# A table of Fermi velocity and density of states near the Fermi level for elemental crystals

The table below lists the Fermi velocity and density of states near the Fermi level of 13 elemental crystals. All values were calculated with LDA (VWN) in FLEUR MaX-R8.1. The crystal structures used here were relaxed beforehand with a different method, PBE.

| crystal | mean Fermi velocity (×10⁵ m/s) | DOS within 0.2 eV of the Fermi level (states/eV per atom) |
|---|---|---|
| Ti (hcp) | 2.46 | 1.14 |
| Mo (fcc) | 5.37 | 1.28 |
| Au (fcc) | 13.01 | 0.30 |
| In (fcc) | 14.42 | 0.43 |
| Hf (P6/mmm) | 3.14 | 0.89 |
| Ta (fcc) | 5.48 | 1.26 |
| Tc (fcc) | 6.72 | 1.13 |
| Ti (fcc) | 3.39 | 1.76 |
| Mg (bcc) | 11.50 | 0.43 |
| Co (hcp) | 3.35 | 0.91 |
| Fe (fcc) | 3.46 | 1.82 |
| Pd (hcp) | 2.40 | 2.41 |
| Sn (I4_1/amd) | 12.28 | 0.51 |

The density of states near the Fermi level spans a range from 0.30 states/eV per atom for Au up to 2.41 states/eV per atom for Pd. These are the lowest and highest values in the table. In this table, a higher Fermi velocity mostly comes with a lower density of states near the Fermi level. We should read this as a tendency, since not every pair of crystals follows it. One exception is given by Mo and Hf, with values of Fermi velocity of 5.37 ×10⁵ m/s and 3.14 ×10⁵ m/s and values of density of states near the Fermi level of 1.28 states/eV per atom and 0.89 states/eV per atom. Here the crystal with the higher Fermi velocity, Mo, has the higher density of states near the Fermi level.